Calculated change in volume per atom and distance to the site's neighbours of indium-doped crystals

The following table contains calculated values of change in volume per atom and distance to the site's neighbours for 13 indium-doped crystals. The calculations were carried out in UPET with PET-OMAD-S.

| crystal | crystal structure | defect | change in volume (%) | mean distance to neighbours (Å) |
|---|---|---|---|---|
| LiZnSb | P6_3mc | In-doped, cell of 24 atoms | 3.04 | 2.9180 |
| Al12W | Im-3 | In-doped, cell of 26 atoms | 1.65 | 2.8943 |
| Al3CuAg2 | P3m1 | In-doped, cell of 24 atoms | 2.13 | 2.8732 |
| Mo | bcc | In-doped, cell of 32 atoms | 0.79 | 2.7881 |
| ZnAl4Pd | I222 | In-doped, −1.2% biaxial strain in the (100) plane, cell of 24 atoms | 1.85 | 2.7351 |
| W2MoSi6 | Fmmm | In-doped, cell of 27 atoms | 2.46 | 2.6930 |
| SrZnPdSi2 | I-4m2 | In-doped, cell of 25 atoms | 1.89 | 2.6311 |
| GaAs | Pa-3 | In-doped, cell of 32 atoms | 1.38 | 2.6283 |
| GaAlAs2 | R3m | In-doped, cell of 28 atoms | 1.51 | 2.6047 |
| Si13Ge | Cm | In-doped, cell of 28 atoms | 2.05 | 2.5290 |
| ZnCd3SeS3 | Ima2 | In-doped, cell of 32 atoms | 2.08 | 2.5182 |
| MgZnO2 | R-3m | In-doped, cell of 28 atoms | 3.92 | 2.1891 |
| Zn2CdO3 | P3m1 | In-doped, cell of 24 atoms | 0.41 | 2.0884 |

No clear relation between change in volume per atom and distance to the site's neighbours can be seen in this table. The 4 crystals that contain aluminium have a mean distance to the site's neighbours of 2.7768 Å. For the others, a mean of 2.5537 Å is found. The largest distance to the site's neighbours in the table is found for In-doped LiZnSb (2.9180 Å), and the smallest distance to the site's neighbours for In-doped Zn2CdO3 (2.0884 Å).